The outward shift of the neighbours, defect formation energy and maximum shift of a host atom of point defects in crystals that contain tantalum from calculation

Using SevenNet 0.13.0 and SevenNet-0, we determined the outward shift of the neighbours, defect formation energy and maximum shift of a host atom of 10 point defects in crystals that contain tantalum. The table summarizes these results.

| crystal | crystal structure | defect | mean outward shift of neighbours (Å) | defect formation energy (eV) | max. shift of a host atom (Å) |
|---|---|---|---|---|---|
| Ta6InPb | Pm-3 | Pb vacancy, cell of 31 atoms | -0.1 | 2.39 | 0.06 |
| Ta2AsP | Imm2 | Ta vacancy (next to 4 As and 2 P), cell of 35 atoms | -0.1 | 1.25 | 0.08 |
| TaCo2Ir | P4/mmm | Ta vacancy, cell of 31 atoms | -0.1 | 3.05 | 0.10 |
| TaNb3C4 | Pm-3m | C vacancy (next to 6 Nb), cell of 31 atoms | 0.1 | 0.11 | 0.11 |
| TaMoN2 | P-3m1 | Ta-on-Mo antisite, cell of 36 atoms | 0.0 | -1.17 | 0.11 |
| TiTaSi2C4 | P3m1 | Ta vacancy, cell of 31 atoms | 0.1 | 5.73 | 0.12 |
| Ta2O5 | Cmmm | O vacancy (site 1 of 3), cell of 27 atoms | 0.1 | 5.11 | 0.20 |
| MgTa2O6 | P4_2/mnm | O vacancy (site 2 of 2), cell of 35 atoms | 0.2 | 5.80 | 0.22 |
| TaAlO4 | Pbcn | O vacancy (next to 1 Al and 2 Ta), cell of 47 atoms | 0.2 | 4.92 | 0.30 |
| TaSbO5 | C2/m | O vacancy (next to 1 Sb and 2 Ta), cell of 27 atoms | 0.1 | 3.31 | 0.60 |

The outward shift of the neighbours tended to rise with the maximum shift of a host atom. One deviation concerned the O vacancy in TaSbO5 and the O vacancy in MgTa2O6. Although the O vacancy in TaSbO5 had the larger maximum shift of a host atom, with 0.60 Å against 0.22 Å, its outward shift of the neighbours (0.1 Å) was smaller than that of the O vacancy in MgTa2O6 (0.2 Å). The calculations placed the O vacancy in TaSbO5 at the top of the range in maximum shift of a host atom, with 0.60 Å, and the Pb vacancy in Ta6InPb at the bottom, with 0.06 Å. The defects were treated as neutral, and their energies refer to atoms exchanged with the pure elements.